The table below gives the maximum zone-centre phonon frequency without LO shift, band gap and mean nearest-neighbour distance of 6 crystals of three elements, calculated with r2SCAN in the unnamed plane-wave code. The mean atomic mass follows from the formula of each crystal and was not calculated.

| crystal | max. phonon at Γ, no LO shift (cm⁻¹) | band gap (eV) | mean atomic mass (u) | mean nearest-neighbour distance (Å) |
|---|---|---|---|---|
| K4PI (R-3m) | 220 | 0.25 | 52.38 | 3.27 |
| InCuAg (half-Heusler) | 178 | 0.00 | 95.41 | 2.65 |
| ZrHfS4 (P-4m2) | 387 | 1.19 | 66.33 | 2.53 |
| ZrTi3O8 (P2/m) | 805 | 2.36 | 30.23 | 1.97 |
| LuAl3O6 (R3) | 752 | 5.90 | 35.19 | 1.90 |
| TiGe3O8 (Pmmm) | 852 | 1.83 | 32.81 | 1.89 |

If we sort the table by band gap, LuAl3O6 comes out on top with 5.90 eV and InCuAg at the bottom with 0.00 eV. Compare mean nearest-neighbour distance and band gap and you find that the larger the mean nearest-neighbour distance, the smaller the band gap, in most but not all cases. A counterexample is K4PI, which has a larger mean nearest-neighbour distance than InCuAg (3.27 Å against 2.65 Å) and still a band gap that is larger (0.25 eV against 0.00 eV).